The table below lists the maximum atomic spin moment and distance to the site's neighbours of 12 point defects in crystals that contain iodine, as calculated with r2SCAN in VASP 6.6.1.

```
crystal    crystal structure                      defect  max. spin moment of an atom (μB)  mean distance to neighbours (Å)
MgScSe2I               I-4m2  Mn-doped, cell of 25 atoms                               4.2                           2.4903
FeI2                       –               25% Ga, sheet                               3.4                           2.8739
BaIF                  P4/nmm                     12.5% S                               0.5                           3.9281
CdI2                       –              12.5% S, sheet                               0.5                           2.6383
NaIO2F2                 Cmcm  Hg-doped, cell of 24 atoms                               0.5                           2.5671
Cs2IF                 P4/mbm  Te-doped, cell of 32 atoms                               0.4                           4.1758
NaCa2TlI6               Amm2  Se-doped, cell of 30 atoms                               0.3                           2.9877
KI                 rock salt  Pb-doped, cell of 32 atoms                               0.3                           3.5447
Ca2AsI                  P3m1                    11.1% Sn                               0.3                           3.1163
ZnI2O6                  P2_1                    12.5% Si                               0.2                           1.6166
Ca2PI                   R-3m                      25% Se                               0.2                           3.1193
BiTeI                      –               25% Si, sheet                               0.2                           3.1090
```

The distance to the site's neighbours is largest for Te-doped Cs2IF, at 4.1758 Å, and smallest for ZnI2O6 with 12.5% Si, at 1.6166 Å. Within this set of crystals, the distance to the site's neighbours does not appear to depend on the maximum atomic spin moment in any systematic way. Separating out the 3 crystals that contain fluorine gives a mean distance to the site's neighbours of 3.5570 Å for this group and 2.8329 Å for the others.